Data set of crystals of space group R-3m: Fermi velocity and density of states near the Fermi level

For 13 crystals of space group R-3m we calculated the Fermi velocity and density of states near the Fermi level with PBE, using Elk, and collected the results in the table below. The structures used here are not relaxed with the same method. They were relaxed earlier with PBEsol. No calculation went into the mean atomic mass. It is derived from the formula of each crystal.

```
crystal  mean Fermi velocity (×10⁵ m/s)  DOS within 0.2 eV of the Fermi level (states/eV per atom)  mean atomic mass (u)
TaNbC2                             7.49                                                      0.341                 74.47
TiGe                               3.75                                                      0.882                 60.25
TiCu                               3.38                                                      1.102                 55.71
CuMo                               5.83                                                      0.719                 79.75
ZrTaC2                             7.31                                                      0.281                 74.05
ZnCuO2                             2.35                                                      0.548                 40.23
FeNi                               3.54                                                      0.884                 57.27
CeHf                               2.73                                                      2.344                159.31
AgMo                               6.04                                                      0.742                101.91
TiZn                               3.66                                                      0.714                 56.62
CeZr                               2.76                                                      2.305                115.67
CuSbSe2                            6.29                                                      0.237                 85.81
CeTi                               2.42                                                      2.523                 93.99
```

The density of states near the Fermi level ranges from 0.237 states/eV per atom for CuSbSe2 to 2.523 states/eV per atom for CeTi. As a rule, the Fermi velocity is lower where the density of states near the Fermi level is higher. This is a tendency, not a strict law.

FeNi and ZnCuO2 are an example where the tendency fails: the density of states near the Fermi level of FeNi is higher (0.884 states/eV per atom against 0.548 states/eV per atom), and still its Fermi velocity, 3.54 ×10⁵ m/s, is higher than the 2.35 ×10⁵ m/s found for ZnCuO2. On average, the density of states near the Fermi level is 2.391 states/eV per atom for the 3 crystals that contain cerium, and 0.645 states/eV per atom for the rest.